## Density of states near the Fermi level, mean nearest-neighbour distance and maximum atomic spin moment for a set of films with (100) faces

For 14 films with (100) faces, density of states near the Fermi level, mean nearest-neighbour distance and maximum atomic spin moment were calculated with PBEsol using VASP 6.6.1. The results are given below.

```
crystal         crystal structure                     film  DOS within 0.2 eV of the Fermi level (states/eV per atom)  mean nearest-neighbour distance (Å)  max. spin moment of an atom (μB)
VRh2Sn(100)                I4/mmm                    6.0 Å                                                      1.145                                2.638                               2.0
Mn2FeSn(100)                 Ama2                    4.2 Å                                                      0.994                                2.513                               3.3
SrMnCuAs2(100)              I-4m2                    4.0 Å                                                      0.269                                2.489                               3.6
CoNiCu(100)                     –  12 Å, Co at the surface                                                      1.127                                2.427                               1.7
CsCoCuS2(100)               I-4m2                    5.7 Å                                                      0.574                                2.426                               1.9
CoNi3(100)                 I4/mmm                    5.2 Å                                                      1.514                                2.411                               1.9
Mn3FeAs2(100)                   –   7 Å, Fe at the surface                                                      0.848                                2.409                               3.3
CoCu2(100)                 I4/mmm                    6.1 Å                                                      0.866                                2.388                               1.7
CeNi2Ge2(100)              I4/mmm                    4.1 Å                                                      1.851                                2.381                               0.6
Fe3Ni2(100)                  C2/m                    5.7 Å                                                      1.118                                2.329                               2.6
Nd2CuO4(100)               I4/mmm                    3.9 Å                                                      1.751                                2.079                               2.7
MoO2(100)                  rutile                   11.5 Å                                                      0.917                                1.926                               0.0
MgCuO2(100)                Pmn2_1                    5.0 Å                                                      0.459                                1.878                               0.6
CrO2(100)                       –    9 Å, O at the surface                                                      0.372                                1.824                               2.2
```

The density of states near the Fermi level ranges from 0.269 states/eV per atom for SrMnCuAs2(100) to 1.851 states/eV per atom for CeNi2Ge2(100). No clear relation between density of states near the Fermi level and maximum atomic spin moment is seen in this table. The mean density of states near the Fermi level is 1.403 states/eV per atom among the 4 crystals that contain nickel and 0.820 states/eV per atom among the rest.